Using VASP 6.6.1 with LAK, I obtained band gaps for 8 crystals that contain silicon. These are listed in the table. I took the crystal structures from a previous relaxation with PBE+D3(BJ). The mean atomic mass is given by the formula and was not part of the calculations.

| crystal | mean atomic mass (u) | band gap (eV) |
|---|---|---|
| SiPbCl6 (C2) | 56.00 | 4.0 |
| SiSnS4 (P-4m2) | 45.84 | 2.1 |
| Hg2SiO4 (Fddd) | 70.47 | 1.9 |
| TiSiS4 (P-4m2) | 34.03 | 1.1 |
| TiSi2SnS8 (P-42m) | 39.94 | 0.8 |
| HgSiN2 (P-6m2) | 64.17 | 0.0 |
| ZrSiS (P4/nmm) | 50.46 | 0.0 |
| SiSn3Te8 (P-3m1) | 117.08 | 0.0 |

No clear connection between the band gap and the mean atomic mass shows up in these results.